Minimum direct gaps in crystals of space group Fm-3m from calculations

For 10 crystals of space group Fm-3m, the minimum direct gaps were calculated with WC. The calculations were done in ABINIT. The table shows the results. These calculations start from structures that had already been relaxed with PBEsol. The mean atomic mass follows from the formula alone. No calculation was needed for it.

```json
[
  {"crystal": "Ba2NaBrO6", "minimum direct gap (eV)": 0.80, "mean atomic mass (u)": 47.35},
  {"crystal": "Ba2NaClO6", "minimum direct gap (eV)": 0.92, "mean atomic mass (u)": 42.91},
  {"crystal": "Cs2PtCl6", "minimum direct gap (eV)": 1.93, "mean atomic mass (u)": 74.84},
  {"crystal": "Cs2NaScI6", "minimum direct gap (eV)": 2.23, "mean atomic mass (u)": 109.52},
  {"crystal": "Ba2NaIO6", "minimum direct gap (eV)": 2.33, "mean atomic mass (u)": 52.05},
  {"crystal": "K2ScTlBr6", "minimum direct gap (eV)": 2.72, "mean atomic mass (u)": 80.70},
  {"crystal": "Cs2NaScBr6", "minimum direct gap (eV)": 3.17, "mean atomic mass (u)": 81.32},
  {"crystal": "Li6MgI8", "minimum direct gap (eV)": 3.44, "mean atomic mass (u)": 72.08},
  {"crystal": "Cs2NaScCl6", "minimum direct gap (eV)": 3.97, "mean atomic mass (u)": 54.65},
  {"crystal": "Li6MgCl8", "minimum direct gap (eV)": 6.05, "mean atomic mass (u)": 23.30}
]
```

There is no obvious pattern linking the minimum direct gap to the mean atomic mass in these data. The 3 crystals that contain oxygen have a mean minimum direct gap of 1.35 eV. The other crystals have a mean minimum direct gap of 3.36 eV.